I calculated the density of states near the Fermi level and defect formation energy of 7 point defects in crystals that contain hafnium with r2SCAN, running VASP, and set out the values in the table below.

| crystal | crystal structure | defect | DOS within 0.4 eV of the Fermi level (states/eV per atom) | defect formation energy (eV) |
|---|---|---|---|---|
| Hf4C3N | Pm-3m | Hf vacancy (next to 6 C), cell of 31 atoms | 0.226 | 8.52 |
| HfTaNbC3 | Imm2 | Hf vacancy, cell of 29 atoms | 0.242 | 5.79 |
| Hf3Ti3C2N4 | Cm | Ti vacancy (next to 2 C and 4 N), cell of 35 atoms | 0.235 | 3.95 |
| HfB2 | P6/mmm | B vacancy, cell of 53 atoms | 0.121 | 3.40 |
| SrHfB2C2 | P-3m1 | C vacancy, cell of 23 atoms | 0.267 | 3.16 |
| HfNb3Al2C2 | P3m1 | Al vacancy (next to 6 Al and 6 Nb), cell of 31 atoms | 0.372 | 3.13 |
| Hf2InN | P6_3/mmc | C interstitial, cell of 33 atoms | 0.323 | 1.41 |

The highest density of states near the Fermi level in the table belongs to the Al vacancy in HfNb3Al2C2 and the lowest to the B vacancy in HfB2. There is a tendency, though not a strict one, for the density of states near the Fermi level to decrease as the defect formation energy increases. A counterexample: the Hf vacancy in HfTaNbC3 (defect formation energy 5.79 eV, density of states near the Fermi level 0.242 states/eV per atom) and the B vacancy in HfB2 (defect formation energy 3.40 eV, density of states near the Fermi level 0.121 states/eV per atom). The defect formation energy of the Hf vacancy in HfTaNbC3 is higher, yet its density of states near the Fermi level is higher.

The defect energies here assume that any atom added or removed is exchanged with its pure element. The defects themselves are neutral.